The data set covers 14 crystals that contain niobium. For each crystal it gives density, formation energy and volume per atom, calculated with MACE-MPA-0 using MACE 0.3.16.

```
crystal        structure  density (g/cm³)  formation energy (eV/atom)  volume per atom (Å³)
Nb4Co4SiGe3        P-43m              7.6                      -0.433                 15.63
Ta3NbSe10             Pm              6.0                      -0.432                 28.27
NbGeO4              R-3m              6.0                      -1.900                 10.63
ZrNb2Re             P2/m             10.6                      -0.068                 18.09
Zr2NbMo3N6          P3m1              7.9                      -0.794                 11.39
ScNbBr2N2          P-6m2              4.8                      -0.816                 18.78
BaNaHfNbO6         F-43m              6.3                      -3.042                 13.94
NbW2Si5Ge             Cm              8.8                      -0.330                 14.09
LaNbGe2O8          I-4m2              5.3                      -2.367                 13.10
TaNbO5                P1              5.8                      -2.886                 14.46
Hf3Nb2Al3       P6_3/mcm              8.9                      -0.354                 18.78
TaNbCoRu5           Immm             12.0                      -0.142                 14.54
NbCo2Cu           P4/mmm              8.8                       0.001                 12.99
SrCaZr2Nb4O16         C2              5.2                      -3.037                 12.58
```

The densities mostly follow the formation energies. A crystal with a higher formation energy usually has a higher density. ScNbBr2N2 and BaNaHfNbO6 are one exception to this. The formation energy of ScNbBr2N2 is higher (-0.816 eV/atom against -3.042 eV/atom). Its density is lower (4.8 g/cm³ against 6.3 g/cm³).

For the 5 crystals that contain oxygen, the density averages 5.7 g/cm³. For all others it averages 8.4 g/cm³. The density ranges from 4.8 g/cm³ for ScNbBr2N2 to 12.0 g/cm³ for TaNbCoRu5.